Minimum direct gap and surface energy of films that contain silicon

We calculated the minimum direct gap and surface energy of 10 films that contain silicon with r2SCAN, using GPAW, and the results are collected in the following table.

| crystal | crystal structure | film | minimum direct gap (eV) | surface energy (J/m²) |
|---|---|---|---|---|
| HfSiSe(100) | P4/nmm | 7.2 Å | 0.18 | 1.6 |
| TiSiC2(11-20) | P3m1 | 9.7 Å | 1.16 | 2.0 |
| SnSiO4(010) | Cmmm | 9.7 Å | 2.08 | 1.5 |
| HfSiO4(010) | Cmmm | 13.1 Å | 2.25 | 1.4 |
| TiSiO4(010) | Pmc2_1 | 15.3 Å | 3.59 | 1.4 |
| MgSiN2(010) | Pna2_1 | 9.7 Å | 3.73 | 2.2 |
| ZrSiO4(110) | I4_1/amd | 9.4 Å | 4.85 | 1.4 |
| SiO2(100) | rutile | 4.2 Å | 5.65 | 1.3 |
| Cs2SiF6(110) | Fm-3m | 9.4 Å | 7.41 | 0.2 |
| Rb2SiF6(110) | Fm-3m | 11.9 Å | 7.68 | 0.2 |

The largest minimum direct gap in the table is that of Rb2SiF6(110), at 7.68 eV, whereas HfSiSe(100), at 0.18 eV, has the smallest. For most of the crystals, a higher surface energy goes together with a smaller minimum direct gap. One departure from the trend involves MgSiN2(010) and SnSiO4(010): MgSiN2(010) has the higher surface energy of the two (2.2 J/m² versus 1.5 J/m²) but the larger minimum direct gap (3.73 eV versus 2.08 eV).